Listed are 9 crystals that contain cadmium with their minimum direct gap, effective hole mass and effective electron mass, as calculated with r2SCAN+rVV10 in VASP. The calculations use structures relaxed earlier with PBEsol. The mean atomic mass is not a calculated result but follows from the chemical formula.

| crystal | minimum direct gap (eV) | hole mass (mₑ) | mean atomic mass (u) | electron mass (mₑ) |
|---|---|---|---|---|
| Cd4HgTe5 (R3m) | 0.64 | 0.15 | 128.8 | 0.059 |
| Cd5Te4Se (R3m) | 0.84 | 0.21 | 115.1 | 0.096 |
| CdSe (wurtzite) | 1.09 | 0.26 | 95.7 | 0.095 |
| Cd4TeSeS2 (P3m1) | 0.32 | 0.27 | 90.0 | 0.109 |
| Cd5Se2S3 (R3m) | 1.07 | 0.34 | 81.6 | 0.123 |
| CsKY2Cd2N4 (I-42m) | 1.39 | 1.77 | 63.1 | 0.251 |
| CdGeP2 (I-42d) | 1.28 | 0.19 | 61.7 | 0.103 |
| Cd2SiGeN4 (P2_1) | 2.13 | 1.12 | 47.7 | 0.229 |
| V2CdO6 (C2/m) | 2.50 | 1.13 | 34.5 | 1.714 |

A larger effective hole mass tends to go with a larger effective electron mass. CdSe departs from this: its effective hole mass is larger than that of CdGeP2 (0.26 mₑ against 0.19 mₑ), yet its effective electron mass is smaller (0.095 mₑ against 0.103 mₑ).